Collected here are the distance to the site's neighbours and substitution energy of 13 boron-doped crystals, as obtained from PBEsol calculations in the unnamed code.

```
crystal      crystal structure                     defect  mean distance to neighbours (Å)  substitution energy (eV)
ZrSiO4                  I4_1/a  B-doped, cell of 60 atoms                           1.5138                     4.180
Ge3N4                     P31c  B-doped, cell of 28 atoms                           1.6023                     0.489
Zn3Ga2Se6                   R3  B-doped, cell of 33 atoms                           2.1078                     2.757
FeAg3C6N6                P-31m  B-doped, cell of 32 atoms                           1.2878                     0.907
ZrMoN2                   P-6m2  B-doped, cell of 36 atoms                           2.2810                     0.902
LiNbO3                     R3c  B-doped, cell of 40 atoms                           2.1542                     2.702
Si4Ge3Sn4C5                 Pm  B-doped, cell of 32 atoms                           2.1437                    -1.049
BeSnAsP                     Cc  B-doped, cell of 32 atoms                           2.0546                     1.395
Sc2Ge2O7                  C2/m  B-doped, cell of 33 atoms                           1.4937                     0.825
HfNbAlC                  P-3m1  B-doped, cell of 32 atoms                           2.2626                     1.475
Si5Sn                    P-3m1  B-doped, cell of 36 atoms                           2.1841                     0.084
Ti7WC4                     R3m  B-doped, cell of 24 atoms                           2.1342                     1.305
Zr5Al2C3                  R-3m  B-doped, cell of 30 atoms                           2.3331                     1.302
```

Judging from these values, distance to the site's neighbours and substitution energy are not related in any evident manner. Here the defects carry no charge, and their energies are taken with the pure elements as the source and sink of atoms.